## Mean nearest-neighbour distance, minimum direct gap and minimum optical phonon frequency of crystals that contain iodine

This table holds calculated mean nearest-neighbour distance, minimum direct gap and minimum optical phonon frequency for 7 crystals that contain iodine. The method was r2SCAN+D3(BJ), and the program was GPAW.

<table>
<tr><th>crystal</th><th>structure</th><th>mean nearest-neighbour distance (Å)</th><th>minimum direct gap (eV)</th><th>min. optical phonon at Γ (cm⁻¹)</th></tr>
<tr><td>ZrI4</td><td>P-43m</td><td>2.686</td><td>3.050</td><td>37.80</td></tr>
<tr><td>SnI4</td><td>P-43m</td><td>2.685</td><td>1.306</td><td>40.89</td></tr>
<tr><td>Hg2ICl</td><td>I4mm</td><td>2.580</td><td>2.822</td><td>30.67</td></tr>
<tr><td>GeI4</td><td>P-43m</td><td>2.520</td><td>1.305</td><td>41.16</td></tr>
<tr><td>PI3</td><td>P6_3</td><td>2.485</td><td>2.228</td><td>29.86</td></tr>
<tr><td>SiI4</td><td>P-43m</td><td>2.445</td><td>2.223</td><td>39.79</td></tr>
<tr><td>SiI3</td><td>C2/m</td><td>2.422</td><td>3.049</td><td>20.02</td></tr>
</table>

- Where the minimum direct gap is larger, the minimum optical phonon frequency is mostly lower.
- An exception is ZrI4. Its minimum direct gap, 3.050 eV, is larger than that of PI3, 2.228 eV, but its minimum optical phonon frequency, 37.80 cm⁻¹, is higher than the 29.86 cm⁻¹ of PI3.
- In the series SiI4 39.79 cm⁻¹, GeI4 41.16 cm⁻¹, SnI4 40.89 cm⁻¹, one element moves down its group, and the minimum optical phonon frequency does not change in one direction.
- Of all entries, GeI4 has the highest minimum optical phonon frequency (41.16 cm⁻¹) and SiI3 the lowest (20.02 cm⁻¹).